Results for crystals of space group R3m that contain oxygen: band gap, effective hole mass and effective electron mass

This table collects calculated band gap, effective hole mass and effective electron mass for 9 crystals of space group R3m that contain oxygen. The calculations used LDA and were carried out in CP2K 2026.2. The calculations use geometries relaxed earlier with PBEsol.

```
crystal	band gap (eV)	hole mass (mₑ)	electron mass (mₑ)
MgZn4O5	0.9	0.52	0.2
ScZnInO4	1.7	1.87	0.3
ScAlBi2O6	2.3	1.54	0.4
Ca2Zn3O5	1.2	0.96	0.2
K2BrClO6	4.2	2.17	1.0
Si3SnO8	3.0	1.86	0.8
Si3CO8	5.2	1.40	0.7
TiSnPb2O6	2.5	0.70	0.8
MgScGaO4	3.1	1.40	0.4
```

In general, a larger band gap goes with a larger effective electron mass in this table. The tendency does not hold for MgScGaO4 and TiSnPb2O6. Although MgScGaO4 has a larger band gap (3.1 eV against 2.5 eV), its effective electron mass is smaller (0.4 mₑ against 0.8 mₑ). Averaged over the 3 crystals that contain zinc, the band gap is 1.3 eV. For the rest of the table the mean is 3.4 eV.

LDA usually gives band gaps that are smaller than measured values.